# Crystals that contain zinc: band gap and density

The entries in the table are the band gap and density of 8 crystals that contain zinc, computed with vdW-DF-cx in SIESTA.

```
crystal,structure,band gap (eV),density (g/cm³)
ZnS,zinc blende,2.32,4.17
ZnCd2SeS2,Imm2,1.18,4.86
Zn3TeSeS,Cm,1.11,5.02
ZnCdSeS,P3m1,0.78,5.09
Zn5CdSe6,P3m1,1.08,5.38
ZnCuO2,P3m1,0.00,5.71
ZnCdO2,P3m1,0.00,6.27
ZnPd,R-3m,0.00,10.08
```

The density ranges from 4.17 g/cm³ for ZnS to 10.08 g/cm³ for ZnPd. The band gap and the density run roughly against each other: a larger band gap usually comes with a lower density. The trend does not hold for Zn5CdSe6 and ZnCdSeS. With 1.08 eV, Zn5CdSe6 has the larger band gap (against 0.78 eV for ZnCdSeS), but its density is higher: 5.38 g/cm³ against 5.09 g/cm³. The mean density is 4.79 g/cm³ for the 4 crystals that contain sulfur and 6.86 g/cm³ for all other crystals in the table.

Whether each of these crystals can be made is a question these calculations do not answer, and some of them exist only on paper.